# Results for crystals that contain tellurium: density and mean nearest-neighbour distance

For 8 crystals that contain tellurium, the density and mean nearest-neighbour distance were computed with VASP 6.6.1 using PBEsol. The values are collected in the table below. As for the mean atomic mass, it follows from the formula alone and is not a product of the calculations.

```
crystal               density (g/cm³)  mean atomic mass (u)  mean nearest-neighbour distance (Å)
Mn2TeO (P-4m2)                    6.2                    63                               2.1205
Zn4TeSeS2 (P-42m)                 5.0                    67                               2.3959
Zn6Te2SeS3 (Pmm2)                 5.1                    69                               2.4111
Cr3Ag2TeSe4S2 (P3)                6.7                    73                               2.3960
AlAuTeS (I2_12_12_1)              6.5                    96                               2.4341
GaIn3Te4 (I-42m)                  6.5                   116                               2.8803
MgHg4Te2Se3 (R3m)                 7.1                   132                               2.6834
Hg2TeSe (I-42d)                   8.0                   152                               2.7086
```

Within this set, GaIn3Te4 shows the largest mean nearest-neighbour distance and Mn2TeO the smallest. Where the mean atomic mass is higher, the mean nearest-neighbour distance is usually larger too. The tendency is not without exceptions. Thus Cr3Ag2TeSe4S2 has a higher mean atomic mass than Zn6Te2SeS3 (73 u against 69 u), yet its mean nearest-neighbour distance is smaller: 2.3960 Å compared with 2.4111 Å.

Whether every crystal listed here can actually be made is not something such calculations reveal, and some are known only on paper.